# Data on crystals with the rock-salt structure that contain sulfur: maximum zone-centre phonon frequency without LO shift, volume per atom and density

The maximum zone-centre phonon frequency without LO shift, volume per atom and density of the 12 crystals with the rock-salt structure that contain sulfur in the following table are calculated values, obtained with PET-OMat-S as implemented in UPET. The mean atomic mass listed in the table is not a result of the calculations but follows directly from the chemical formula.

```
crystal,"max. phonon at Γ, no LO shift (cm⁻¹)",mean atomic mass (u),volume per atom (Å³),density (g/cm³)
ScS,304,38.5,17.795,3.59
YS,282,60.5,21.098,4.76
LuS,282,103.5,19.437,8.84
MnS,259,43.5,15.376,4.70
NdS,258,88.2,23.786,6.15
LaS,251,85.5,25.393,5.59
CaS,217,36.1,23.351,2.56
ZrS,208,61.6,17.856,5.73
SrS,172,59.8,27.852,3.57
BaS,136,84.7,33.664,4.18
InS,113,73.4,23.039,5.29
PbS,42,119.6,27.042,7.35
```

Among the entries, BaS has the largest volume per atom at 33.664 Å³, while MnS has the smallest, at 15.376 Å³. There is a general tendency for the volume per atom to be smaller in crystals whose maximum zone-centre phonon frequency without LO shift is higher. This is not without exceptions. NdS, whose maximum zone-centre phonon frequency without LO shift of 258 cm⁻¹ is higher than that of ZrS (208 cm⁻¹), has a volume per atom of 23.786 Å³, which is larger than the 17.856 Å³ of ZrS. A further exception concerns LaS and InS: LaS has the higher maximum zone-centre phonon frequency without LO shift of the two, 251 cm⁻¹ against 113 cm⁻¹, yet its volume per atom is larger than that of InS, with 25.393 Å³ compared with 23.039 Å³. In the series CaS 23.351 Å³, SrS 27.852 Å³, BaS 33.664 Å³, each step down the group brings an increase in the volume per atom.